## Outward shift of the neighbours and maximum shift of a host atom of germanium vacancies

The table below lists 17 germanium vacancies with their outward shift of the neighbours and maximum shift of a host atom, all calculated with PBEsol in GPAW.

| crystal | crystal structure | defect | mean outward shift of neighbours (Å) | max. shift of a host atom (Å) |
|---|---|---|---|---|
| Mg8SiGe3 | Pm-3m | Ge vacancy, cell of 23 atoms | 0.0 | 0.046 |
| Si5Ge3 | R3m | Ge vacancy (site 2 of 3), cell of 31 atoms | -0.2 | 0.220 |
| Si3Ge3N8 | R-3m | Ge vacancy (4-fold site), cell of 27 atoms | 0.2 | 0.177 |
| Si3Ge2 | R3m | Ge vacancy (next to 1 Ge and 3 Si), cell of 29 atoms | -0.6 | 2.243 |
| Ge | diamond | Ge vacancy, cell of 53 atoms | -0.4 | 0.426 |
| Ge6TeSe5 | Cm | Ge vacancy (site 3 of 4), cell of 35 atoms | 0.1 | 0.218 |
| SiGe7 | P3m1 | Ge vacancy (site 4 of 7), cell of 31 atoms | -0.3 | 0.354 |
| Si2GeO6 | C2 | Ge vacancy, cell of 35 atoms | -0.2 | 0.314 |
| SiGe3 | P3m1 | Ge vacancy (site 2 of 6), cell of 31 atoms | -0.3 | 0.340 |
| Si3Ge | Pmma | Ge vacancy, cell of 31 atoms | -0.3 | 0.465 |
| Si3Ge2C | P3m1 | Ge vacancy (site 1 of 2), cell of 23 atoms | -0.5 | 0.516 |
| GeH | – | Ge vacancy, sheet, cell of 35 atoms | -2.5 | 2.750 |
| SiGe2 | P3m1 | Ge vacancy (site 8 of 8), cell of 35 atoms | -0.4 | 0.478 |
| Si3Ge5 | P3m1 | Ge vacancy (site 3 of 5), cell of 31 atoms | -0.3 | 0.379 |
| SiGe15 | Pm | Ge vacancy (site 15 of 15), cell of 31 atoms | -0.4 | 0.454 |
| Si2Ge5Sn | P3m1 | Ge vacancy (next to 3 Si and 1 Sn), cell of 31 atoms | -0.5 | 2.188 |
| LiPd2Ge | Heusler | Ge vacancy, cell of 31 atoms | 0.0 | 0.042 |

For the maximum shift of a host atom, the two extremes are the Ge vacancy in GeH, at 2.750 Å, and the Ge vacancy in LiPd2Ge, at 0.042 Å. There is a general tendency for the outward shift of the neighbours to be smaller in crystals whose maximum shift of a host atom is larger. Compare the Ge vacancy in Si3Ge3N8 with the Ge vacancy in LiPd2Ge. Although the maximum shift of a host atom of the Ge vacancy in Si3Ge3N8 (0.177 Å) is larger than that of the Ge vacancy in LiPd2Ge (0.042 Å), the outward shift of the neighbours of the Ge vacancy in Si3Ge3N8 (0.2 Å) is larger than that of the Ge vacancy in LiPd2Ge (0.0 Å).